Below are the density of states near the Fermi level and maximum shift of a host atom of 15 nitrogen interstitials, each obtained from a PBE calculation in VASP.

```
crystal    crystal structure                            defect  DOS within 0.4 eV of the Fermi level (states/eV per atom)  max. shift of a host atom (Å)
TiIr2RuO8               Cmm2  N interstitial, cell of 25 atoms                                                       0.46                           0.66
TiN                rock salt  N interstitial, cell of 33 atoms                                                       0.40                           0.65
AlCu                    R-3m  N interstitial, cell of 33 atoms                                                       0.32                           0.17
Pd6Si2Ge                  P3  N interstitial, cell of 28 atoms                                                       0.27                           0.39
TiGa3N4                Pm-3m  N interstitial, cell of 33 atoms                                                       0.25                           0.66
ZrHf7C8               P4/mmm  N interstitial, cell of 33 atoms                                                       0.21                           0.58
Ti3CN2                 P-3m1  N interstitial, cell of 25 atoms                                                       0.33                           0.17
Au3Pd             Cu3Au type  N interstitial, cell of 33 atoms                                                       0.35                           0.18
MoN                 P6_3/mmc  N interstitial, cell of 33 atoms                                                       0.40                           0.78
Fe3Pd             Cu3Au type  N interstitial, cell of 33 atoms                                                       1.06                           0.09
VB2                   P6/mmm  N interstitial, cell of 25 atoms                                                       0.40                           0.18
MnB2                  P6/mmm  N interstitial, cell of 25 atoms                                                       0.44                           0.39
NbV2N3                 P-6m2  N interstitial, cell of 25 atoms                                                       0.31                           0.63
TaSi2                 P6_222  N interstitial, cell of 28 atoms                                                       0.28                           0.32
ZrNbC2                  R-3m  N interstitial, cell of 29 atoms                                                       0.28                           0.18
```

No clear relation between the density of states near the Fermi level and the maximum shift of a host atom is seen in this table. Range of the maximum shift of a host atom: from 0.09 Å for the N interstitial in Fe3Pd to 0.78 Å for the N interstitial in MoN.